Defect formation energy and maximum shift of a host atom across a set of point defects in crystals that contain antimony

The workflow computed defect formation energy and maximum shift of a host atom for 12 point defects in crystals that contain antimony. It used r2SCAN as the method and VASP as the program. The results are collected in the following table.

\begin{tabular}{lrrrr}
\hline
crystal & crystal structure & defect & defect formation energy (eV) & max. shift of a host atom (Å) \\
\hline
Al2InSb3 & Imm2 & In vacancy, cell of 29 atoms & 3.008 & 0.467 \\
GaInSbP & Pmm2 & P-on-Sb antisite, cell of 32 atoms & -0.452 & 0.200 \\
AlInSbN & R3m & In-on-Al antisite, cell of 28 atoms & 1.369 & 0.187 \\
AlInSbAs & R3m & Sb-on-Al antisite, cell of 28 atoms & 2.352 & 0.307 \\
BaPtSb & P-6m2 & Pt vacancy, cell of 23 atoms & 1.180 & 0.029 \\
BiSbTe3 & – & Sb vacancy, sheet, cell of 19 atoms & 1.608 & 0.896 \\
Al3SbAs2 & P3m1 & As vacancy (site 4 of 4), cell of 35 atoms & 4.198 & 1.099 \\
Al3Ga2Sb4P & R3m & Sb-on-Al antisite (next to 3 P and 1 Sb), cell of 30 atoms & 1.375 & 0.334 \\
Nb3Sb & Pm-3n & Sb-on-Nb antisite, cell of 32 atoms & 1.853 & 0.124 \\
Ge2Sb2Se5 & – & Se vacancy (next to 3 Ge and 3 Sb), sheet, cell of 35 atoms & 1.972 & 0.325 \\
PdSbSe & P2\_13 & C interstitial, cell of 25 atoms & 4.184 & 0.947 \\
Al4SbP3 & Cm & Al interstitial, cell of 33 atoms & 3.477 & 0.222 \\
\hline
\end{tabular}

For the As vacancy in Al3SbAs2, the defect formation energy is 4.198 eV. No other crystal in the table reaches this value. At the other end, the P-on-Sb antisite in GaInSbP has the lowest defect formation energy, -0.452 eV. The maximum shift of a host atom and the defect formation energy mostly rise together. Where the maximum shift of a host atom is larger, the defect formation energy is usually higher too. The tendency does not hold for every pair. For the Sb vacancy in BiSbTe3, the maximum shift of a host atom is larger than for the Al interstitial in Al4SbP3 (0.896 Å and 0.222 Å), but the defect formation energy is lower (1.608 eV and 3.477 eV). The defects considered here are neutral. Atoms removed or added are exchanged with the pure elements.